### Outward shift of the neighbours and maximum shift of a host atom in point defects in crystals that contain silicon

The outward shift of the neighbours and maximum shift of a host atom of 10 point defects in crystals that contain silicon were calculated with SevenNet-l3i5+D3(BJ) in SevenNet 0.13.0 and are tabulated below.

\begin{tabular}{lrrrr}
\hline
crystal & crystal structure & defect & mean outward shift of neighbours (Å) & max. shift of a host atom (Å) \\
\hline
Si6GeC5 & P31m & Ge-on-C antisite (site 1 of 2), cell of 36 atoms & 0.359 & 0.413 \\
HfSiO4 & Cmmm & O vacancy (next to 2 Si), cell of 23 atoms & 0.273 & 0.391 \\
TiSiC2 & P6\_3mc & Ti vacancy, cell of 31 atoms & 0.082 & 0.497 \\
CrSi2 & P6\_422 & Si-on-Cr antisite, cell of 27 atoms & 0.056 & 0.098 \\
Si2SnO6 & C2/c & Sn vacancy, cell of 35 atoms & 0.054 & 0.516 \\
In2Si2O7 & C2/m & O vacancy (site 1 of 3), cell of 32 atoms & 0.019 & 0.633 \\
Si5SnC6 & P31m & C vacancy (site 2 of 3), cell of 35 atoms & -0.031 & 0.044 \\
HfSiGe4N8 & C2/m & N vacancy (next to 3 Ge and 1 Hf), cell of 27 atoms & -0.091 & 0.311 \\
SiC & P6\_3mc & C vacancy (site 1 of 2), −1.5\% biaxial strain in the (0001) plane, cell of 31 atoms & -0.094 & 0.106 \\
SiSe2 & Ibam & Si vacancy, cell of 35 atoms & -0.427 & 0.745 \\
\hline
\end{tabular}

The table shows no clear relation between outward shift of the neighbours and maximum shift of a host atom. The largest maximum shift of a host atom, 0.745 Å, belongs to the Si vacancy in SiSe2, the smallest, 0.044 Å, to the C vacancy in Si5SnC6.